Computed formation energy, density of states near the Fermi level, density and mean nearest-neighbour distance for a set of crystals that contain silver

Listed below are 9 crystals that contain silver with their formation energy, density of states near the Fermi level, density and mean nearest-neighbour distance. All values were computed with r2SCAN using the unnamed code.

```
crystal      structure  formation energy (eV/atom)  DOS within 0.2 eV of the Fermi level (states/eV per atom)  density (g/cm³)  mean nearest-neighbour distance (Å)
InAg4Sn2Sb      I4/mmm                       0.211                                                        0.5            7.954                                 2.85
TaAgS3            Cmcm                      -0.821                                                        0.0            6.864                                 2.49
Ag2Au7           P-31m                      -0.044                                                        0.3           16.834                                 2.90
NiCuAgSn           R3m                       0.097                                                        0.4            9.544                                 2.58
Ag2Cl3            R-3c                      -0.576                                                        1.1            4.677                                 2.63
NiCu3Ag2Sn2        R3m                       0.135                                                        0.3            9.395                                 2.62
In2NiAg          F-43m                       0.205                                                        0.3            9.168                                 2.86
Al3Ag2           P-3m1                       0.051                                                        0.3            5.589                                 2.59
Hf2AgSb3         P-4m2                      -0.379                                                        0.4           10.079                                 2.92
```

The formation energy ranges from -0.821 eV/atom for TaAgS3 to 0.211 eV/atom for InAg4Sn2Sb. Sorting by formation energy gives no consistent order in mean nearest-neighbour distance. Dividing the table by whether the crystals contain tin gives 3 crystals with a mean formation energy of 0.148 eV/atom and a remainder with a mean of -0.261 eV/atom.